Computed minimum direct gap, minimum optical phonon frequency, mean nearest-neighbour distance and maximum zone-centre phonon frequency without LO shift for a set of crystals that contain lanthanum

I calculated the minimum direct gap, minimum optical phonon frequency, mean nearest-neighbour distance and maximum zone-centre phonon frequency without LO shift of 8 crystals that contain lanthanum with r2SCAN, using the unnamed code, and the values are collected below.

```
crystal    structure  minimum direct gap (eV)  min. optical phonon at Γ (cm⁻¹)  mean nearest-neighbour distance (Å)  max. phonon at Γ, no LO shift (cm⁻¹)
LaLuF6          P2/m                    7.119                           −70.95                                 2.27                                455.69
LaBO3           Pnma                    5.285                           101.69                                 1.59                               1377.93
La2ZnSiO6        R-3                    4.803                            55.73                                 1.96                                761.18
La2O3           R-3c                    4.488                           111.21                                 2.40                                513.73
LaScO3          P3m1                    4.170                           130.05                                 2.19                                582.94
LaIn2BiO6        R32                    2.428                          −136.15                                 2.18                                641.21
LaNbS4        I4_1/a                    1.583                            60.46                                 2.41                                422.82
LaLu2YO6      P4/mmm                    1.435                          −246.99                                 2.26                                800.88
```

Most crystals with a higher maximum zone-centre phonon frequency without LO shift have a smaller mean nearest-neighbour distance. An exception to this tendency: LaLu2YO6 has a maximum zone-centre phonon frequency without LO shift of 800.88 cm⁻¹, above the 641.21 cm⁻¹ of LaIn2BiO6, but its mean nearest-neighbour distance (2.26 Å) is larger than that of LaIn2BiO6 (2.18 Å). LaNbS4 has the largest mean nearest-neighbour distance in the table (2.41 Å), and LaBO3 has the smallest mean nearest-neighbour distance (1.59 Å).

Where the table gives a negative phonon frequency, the frequency is in fact imaginary, which tells me the structure is not stable in this form.